The table lists the lattice parameter a and band gap of 7 crystals of space group P4mm that contain oxygen, calculated with rev-vdW-DF2 in VASP 6.6.1.

```json
[
  {"crystal": "LiPO2", "a (Å)": 3.385, "band gap (eV)": 0.6},
  {"crystal": "LiAsO2", "a (Å)": 3.648, "band gap (eV)": 1.3},
  {"crystal": "Cr2SnPbO6", "a (Å)": 3.734, "band gap (eV)": 0.0},
  {"crystal": "LiSbO2", "a (Å)": 3.794, "band gap (eV)": 1.4},
  {"crystal": "GeSn5O6", "a (Å)": 3.807, "band gap (eV)": 0.3},
  {"crystal": "MnZnO2", "a (Å)": 3.876, "band gap (eV)": 0.0},
  {"crystal": "LiBiO2", "a (Å)": 3.952, "band gap (eV)": 1.6}
]
```

Comparing the lattice parameter a with the band gap, no clear pattern appears in these data. LiSbO2 and GeSn5O6 almost share a lattice parameter a (3.794 Å, 3.807 Å), while their band gap values, 1.4 eV and 0.3 eV, lie clearly apart. The 4 crystals that contain lithium have a mean band gap of 1.2 eV. For the others, the mean is 0.1 eV. The band gap grows steadily down the group, as the series LiPO2 0.6 eV, LiAsO2 1.3 eV, LiSbO2 1.4 eV, LiBiO2 1.6 eV shows.